The following table summarizes the distance to the site's neighbours, maximum gap near the Fermi level and change in volume per atom calculated for 9 point defects in crystals that contain silicon, where every calculation used PBE+D3(BJ) in VASP 6.6.1.

```
crystal    crystal structure                      defect  mean distance to neighbours (Å)  max. gap near the Fermi level (eV)  change in volume (%)
Hg2SiO4                 Fddd  Ga-doped, cell of 28 atoms                           1.8663                                 0.9                  -0.4
Si5SnC6                   R3                      20% In                           2.1618                                 2.1                   8.9
ZnSiN2                   R3m  Ga-doped, cell of 28 atoms                           1.9267                                 0.8                   0.6
SiPCl                     Cc  Te-doped, cell of 30 atoms                           2.4904                                 0.4                  -1.4
SiS2                    Ibam   P-doped, cell of 36 atoms                           2.2357                                 1.6                  -0.4
SiSe2                 P2_1/c                    6.25% Cl                           2.6121                                 0.6                   2.0
SiO2                  I4/mcm   B-doped, cell of 24 atoms                           1.5071                                 4.7                  -1.1
MgAl2SiO6              P-3m1  In-doped, cell of 40 atoms                           2.1306                                 2.8                   0.7
Si3N4                 P6_3/m                     6.25% C                           1.8123                                 2.6                   1.4
```

The data do not reveal a clear dependence of the change in volume per atom on the distance to the site's neighbours. The change in volume per atom is largest for Si5SnC6 with 20% In (8.9 %) and smallest for Te-doped SiPCl (-1.4 %). While the distance to the site's neighbours hardly differs between Si5SnC6 with 20% In (2.1618 Å) and In-doped MgAl2SiO6 (2.1306 Å), the change in volume per atom does, being 8.9 % for the former and 0.7 % for the latter.